Values of maximum atomic spin moment and maximum gap near the Fermi level calculated for point defects in crystals that contain oxygen

Calculated values of maximum atomic spin moment and maximum gap near the Fermi level for 19 point defects in crystals that contain oxygen are collected in the table. All calculations used HSEsol and were run in the unnamed plane-wave code. Structural relaxation preceded these calculations and used PBE.

| crystal | crystal structure | defect | max. spin moment of an atom (μB) | max. gap near the Fermi level (eV) |
|---|---|---|---|---|
| BaSrTi2O6 | P4mm | Ti vacancy (6-fold site), cell of 29 atoms | 0.57 | 1.1 |
| HfGeO4 | Cmmm | Hf vacancy, cell of 47 atoms | 0.77 | 1.6 |
| KNbO3 | P4mm | Nb vacancy, cell of 29 atoms | 0.62 | 1.6 |
| HfCdO3 | Cm | Hf vacancy (7-fold site), cell of 29 atoms | 0.62 | 1.7 |
| Si3GeO8 | Immm | Fe-doped, cell of 36 atoms | 1.72 | 1.8 |
| ZrHf3O8 | P1 | P-doped, cell of 24 atoms | 0.39 | 1.8 |
| SrMn2O4 | I4_1/a | O vacancy (site 2 of 2), cell of 27 atoms | 3.62 | 2.0 |
| AlGaGeO5 | Pc | Al vacancy (5-fold site), cell of 31 atoms | 0.63 | 2.3 |
| SrFe2P4O14 | P-1 | Ge-doped, cell of 42 atoms | 4.09 | 2.5 |
| BaTiO3 | P4mm | O vacancy (2-fold site), cell of 39 atoms | 0.18 | 2.6 |
| ScInO3 | R32 | Sc vacancy, cell of 39 atoms | 0.65 | 2.7 |
| LuScTa2O8 | C2 | Ta vacancy (site 1 of 2), cell of 23 atoms | 1.14 | 2.9 |
| Sc2GaInO6 | Cm | F-doped, cell of 30 atoms | 0.18 | 3.0 |
| Al2GaInO6 | Cm | 25% Cd | 0.25 | 3.3 |
| Sr2ZrHfO6 | I4/m | N-doped, cell of 30 atoms | 0.72 | 3.4 |
| Be2Al3GaO8 | Pm | Cd-doped, cell of 42 atoms | 0.65 | 3.5 |
| Al3InO6 | R3 | In vacancy, cell of 39 atoms | 0.63 | 3.5 |
| SiO2 | P6_322 | Si vacancy, cell of 35 atoms | 0.87 | 4.2 |
| Mg2SiGeO6 | R3 | Mg vacancy (site 1 of 2), cell of 39 atoms | 0.30 | 5.1 |

With a maximum atomic spin moment of 0.62 μB, the Nb vacancy in KNbO3 nearly matches the In vacancy in Al3InO6 at 0.63 μB, yet the maximum gap near the Fermi level differs markedly, 1.6 eV against 3.5 eV. The maximum atomic spin moment and the maximum gap near the Fermi level show no clear relation in this table. Averaged over the 4 crystals that contain strontium, the maximum atomic spin moment is 2.25 μB, against 0.64 μB for the rest.